Comparing mean nearest-neighbour distance, minimum optical phonon frequency and elastic constant C11 in crystals that contain germanium

Each row is one of 17 crystals that contain germanium, with its mean nearest-neighbour distance, minimum optical phonon frequency and elastic constant C11 as calculated with GFN1-xTB in tblite 0.8.0.

```
crystal    structure  mean nearest-neighbour distance (Å)  min. optical phonon at Γ (cm⁻¹)  C11 (GPa)
SiGe3Sn6         R3m                                 2.63                            11.46      78.79
Ge4Sn5Pb         R3m                                 2.62                            21.31      73.18
Ge11Pb          P3m1                                 2.52                            23.95      96.95
SiGe6Sn3         R3m                                 2.52                            26.84      96.90
Ge3Sn          P-6m2                                 2.50                            28.83      97.80
Si2Ge7Sn         R3m                                 2.49                            30.12     109.02
Si5Ge3Sn2        R3m                                 2.47                            29.12     116.28
Si5Ge7            P3                                 2.46                            59.79     130.75
Si6GeSn3         R3m                                 2.46                            30.45     106.95
Si7GeSn2         R3m                                 2.44                            32.53     107.88
TaSi3Ge4       P-4m2                                 2.43                            22.31      98.02
Si8GeSn          R3m                                 2.43                            38.94     131.09
Si3Ge3SnC       P3m1                                 2.27                            48.71     136.86
Si2Ge3C         P3m1                                 2.25                            57.51     115.93
Ge3C           P-4m2                                 2.23                            78.18     163.19
Ti4GeC3        P-43m                                 2.10                            84.97     131.10
TiSi4GeN8      F-43m                                 1.91                           201.28     348.79
```

Nothing in the table has an elastic constant C11 above that of TiSi4GeN8, 348.79 GPa, or below that of Ge4Sn5Pb, 73.18 GPa. Most of the time, the crystal with the higher elastic constant C11 is also the one with the higher minimum optical phonon frequency.

Take Si5Ge3Sn2 and Si7GeSn2, though. The elastic constant C11 of Si5Ge3Sn2 is higher, 116.28 GPa to 107.88 GPa, but its minimum optical phonon frequency, at 29.12 cm⁻¹, is lower than the 32.53 cm⁻¹ of Si7GeSn2. If you put TaSi3Ge4 next to SiGe6Sn3, you see the tendency fail again. The elastic constant C11 of TaSi3Ge4 is higher (98.02 GPa against 96.90 GPa), but its minimum optical phonon frequency (22.31 cm⁻¹) is lower than that of SiGe6Sn3 (26.84 cm⁻¹).